Minimum direct gap, effective electron mass and volume per atom of crystals of three elements

For 8 crystals of three elements, the minimum direct gap, effective electron mass and volume per atom were calculated with r2SCAN, using the unnamed plane-wave code. The values are given in the table below.

| crystal | structure | minimum direct gap (eV) | electron mass (mₑ) | volume per atom (Å³) |
|---|---|---|---|---|
| Ga5InN6 | R3 | 1.8 | 0.156 | 12.008 |
| AlGa3P4 | P-43m | 1.9 | 0.320 | 20.337 |
| Lu3GaO6 | R3 | 4.5 | 0.381 | 12.477 |
| AgC2N3 | Cmcm | 3.6 | 0.445 | 14.333 |
| HfSiO4 | P6_3mc | 5.4 | 0.645 | 22.949 |
| ZrSi3O8 | P-4m2 | 5.2 | 0.733 | 19.825 |
| ScTaO4 | Pmn2_1 | 4.8 | 0.910 | 19.466 |
| MgWO4 | I4_1/amd | 5.0 | 1.673 | 12.680 |

Crystals with a larger minimum direct gap mostly have a larger effective electron mass as well. An exception is found in HfSiO4 and ScTaO4: HfSiO4 has the larger minimum direct gap of the two (5.4 eV against 4.8 eV), yet its effective electron mass is smaller than that of ScTaO4 (0.645 mₑ against 0.910 mₑ). Of the crystals listed, HfSiO4 has the largest minimum direct gap, at 5.4 eV, and Ga5InN6 the smallest, at 1.8 eV.